For 15 elemental crystals I calculated the mean nearest-neighbour distance and density of states near the Fermi level with PBEsol, running the calculations in CP2K. The table lists the results.

```
crystal  structure  mean nearest-neighbour distance (Å)  DOS within 0.2 eV of the Fermi level (states/eV per atom)
Ti             bcc                               2.7839                                                      2.145
Ru             bcc                               2.6172                                                      1.924
La             hcp                               3.7254                                                      1.677
Ca             bcc                               3.8298                                                      1.601
Pd             bcc                               2.6818                                                      1.261
Ta             fcc                               2.9558                                                      1.184
Ir             hcp                               2.7031                                                      1.112
Co             fcc                               2.4539                                                      1.109
Ta          P6/mmm                               2.7028                                                      1.062
W              hcp                               2.7537                                                      0.977
Hf            Ibam                               2.9699                                                      0.909
Bi          P4/nmm                               3.2643                                                      0.562
Os             hcp                               2.6697                                                      0.561
Au             bcc                               2.8057                                                      0.283
Ag             hcp                               2.8843                                                      0.277
```

I could not find a clear link between the mean nearest-neighbour distance and the density of states near the Fermi level in these data. For Ti I get a mean nearest-neighbour distance of 2.7839 Å and for Au one of 2.8057 Å, nearly the same. The density of states near the Fermi level, however, is 2.145 states/eV per atom for Ti and 0.283 states/eV per atom for Au. I find the highest density of states near the Fermi level for Ti (2.145 states/eV per atom) and the lowest density of states near the Fermi level for Ag (0.277 states/eV per atom).